I used Quantum ESPRESSO with vdW-DF3-opt2 to calculate the minimum direct gap and volume per atom of 6 crystals of space group P-3m1 that contain oxygen, and the table lists the results.

| crystal | minimum direct gap (eV) | volume per atom (Å³) |
|---|---|---|
| Ba3Zr2PbO9 | 2.99 | 15.189 |
| Ba3Zr2HfO9 | 3.52 | 14.785 |
| Ba3Zr2TiO9 | 2.75 | 14.134 |
| Mg4ZnSnO6 | 1.20 | 10.535 |
| Mg4ZnHgO6 | 1.12 | 10.345 |
| Mg4ZnCdO6 | 2.18 | 10.136 |

Crystals with a larger volume per atom mostly have a larger minimum direct gap as well. The tendency does not hold for Ba3Zr2PbO9 and Ba3Zr2HfO9. The volume per atom is 15.189 Å³ for Ba3Zr2PbO9 and 14.785 Å³ for Ba3Zr2HfO9, so it is larger for Ba3Zr2PbO9, whereas the minimum direct gap of Ba3Zr2PbO9 (2.99 eV) is smaller than that of Ba3Zr2HfO9 (3.52 eV). Of the crystals in the table, 3 contain zirconium. Their mean minimum direct gap is 3.09 eV, compared with 1.50 eV for the remaining ones.